# A table of formation energy, net spin moment per atom and volume per atom for crystals that contain iron

For this exercise we take 6 crystals that contain iron and tabulate their formation energy, net spin moment per atom and volume per atom, values that were calculated with PBE+U using VASP 6.6.1. The mean atomic mass is fixed by the formula, so it is not among the calculated results.

```
crystal    structure  mean atomic mass (u)  formation energy (eV/atom)  net moment per atom (μB)  volume per atom (Å³)
Mg2NbFeO6     P2_1/m                    29                       -2.67                     0.000                 10.71
Ca3FeO4F      I4/mcm                    29                       -2.97                     0.000                 12.97
Fe3P2O8       P2_1/c                    27                       -2.31                     0.000                 12.11
VAlFeO4         Imma                    28                       -2.59                     0.286                 10.71
Mn2FeWO6          R3                    45                       -2.02                     0.400                 11.83
LiFeWO4       P4_322                    44                       -2.02                     0.429                 11.87
```

The formation energy and the net spin moment per atom tend to rise together: where the formation energy is higher, the net spin moment per atom is usually larger too. A case that runs against it is Fe3P2O8, whose formation energy of -2.31 eV/atom exceeds the -2.59 eV/atom of VAlFeO4, while its net spin moment per atom of 0.000 μB is smaller than the value for VAlFeO4, 0.286 μB.